Computed defect formation energy and maximum shift of a host atom for a set of indium vacancies in crystals that contain indium

The table lists the defect formation energy and maximum shift of a host atom of 6 indium vacancies in crystals that contain indium, all calculated with PET-OMAD-S in UPET.

| crystal | crystal structure | defect | defect formation energy (eV) | max. shift of a host atom (Å) |
|---|---|---|---|---|
| YIn3 | Cu3Au type | In vacancy, cell of 31 atoms | 1.00 | 0.1 |
| Li2InIr | F-43m | In vacancy, cell of 31 atoms | 2.51 | 0.8 |
| Sc2In | P6_3/mmc | In vacancy, cell of 35 atoms | 1.14 | 1.3 |
| TaInSe2 | P-6m2 | In vacancy, cell of 35 atoms | 0.83 | 0.0 |
| InBP2 | R3m | In vacancy, cell of 27 atoms | -0.32 | 0.7 |
| GaInTeSe | – | In vacancy, sheet, cell of 35 atoms | 1.79 | 1.4 |

There is a tendency for the defect formation energy to be higher in crystals whose maximum shift of a host atom is larger. The tendency does not hold for the In vacancy in Sc2In and the In vacancy in Li2InIr. The maximum shift of a host atom of the In vacancy in Sc2In is larger (1.3 Å against 0.8 Å), but its defect formation energy is lower (1.14 eV against 2.51 eV).